The table lists 7 films with (010) faces. For each, it gives the electron affinity, band gap and ionisation energy. The values were calculated with LDA in SIESTA 5.4.2. The crystal structures had been relaxed with PBEsol before these calculations.

```
crystal	crystal structure	film	electron affinity (eV)	band gap (eV)	ionisation energy (eV)
HfTiO4(010)	Pc	4.9 Å	4.623	3.35	8.0
SiGeO4(010)	P2_1/c	6.5 Å	5.794	2.87	8.7
AuBiO3(010)	Ama2	6.6 Å	4.744	1.01	5.8
Mg4TeSe3(010)	Cm	6.4 Å	3.452	2.43	5.9
Cu2SnS3(010)	Cc	17.1 Å	4.964	0.15	5.1
HfO2(010)	P2_1/c	5.2 Å	1.725	2.29	4.0
SiGe3(010)	Imm2	19.6 Å, H-capped	4.049	0.18	4.2
```

We saw a tendency in the table. Where the ionisation energy was higher, the band gap was mostly larger too. The tendency failed for Cu2SnS3(010) and HfO2(010). Cu2SnS3(010) had a higher ionisation energy (5.1 eV against 4.0 eV). But its band gap of 0.15 eV was smaller than the 2.29 eV of HfO2(010). The mean band gap was 2.38 eV for the 4 crystals that contain oxygen. It was 0.92 eV for all other crystals.